I calculated the density, mean nearest-neighbour distance and band gap of 9 crystals that contain zinc with PBE, using SIESTA, and the values are collected below. The mean atomic mass requires no calculation beyond the formula itself.

| crystal | structure | density (g/cm³) | mean nearest-neighbour distance (Å) | band gap (eV) | mean atomic mass (u) |
|---|---|---|---|---|---|
| BaZnFeH6 | F-43m | 4.6 | 1.814 | 1.3 | 29.40 |
| MgZn4CdO6 | P2/m | 6.4 | 2.163 | 0.7 | 41.19 |
| CdZnS2 | Pmc2_1 | 4.4 | 2.403 | 1.6 | 60.48 |
| Zn3Cd5S8 | Cm | 4.4 | 2.454 | 1.4 | 63.42 |
| Zn11Cd | Pmm2 | 7.7 | 2.704 | 0.0 | 69.30 |
| ZnIn2Se4 | I-42m | 5.1 | 2.567 | 0.8 | 87.27 |
| ZnAlAu | half-Heusler | 8.6 | 2.632 | 0.0 | 96.44 |
| Zn3Au | R-3m | 10.5 | 2.721 | 0.0 | 98.28 |
| HgZnTe2 | P3m1 | 6.3 | 2.772 | 0.0 | 130.29 |

MgZn4CdO6 and HgZnTe2 are almost equal in density, at 6.4 g/cm³ and 6.3 g/cm³. Their band gaps, 0.7 eV and 0.0 eV, are clearly apart. As a tendency, the crystals whose density is higher have a smaller band gap. Compared with HgZnTe2, MgZn4CdO6 has a higher density (6.4 g/cm³ against 6.3 g/cm³) and still a band gap that is larger (0.7 eV against 0.0 eV).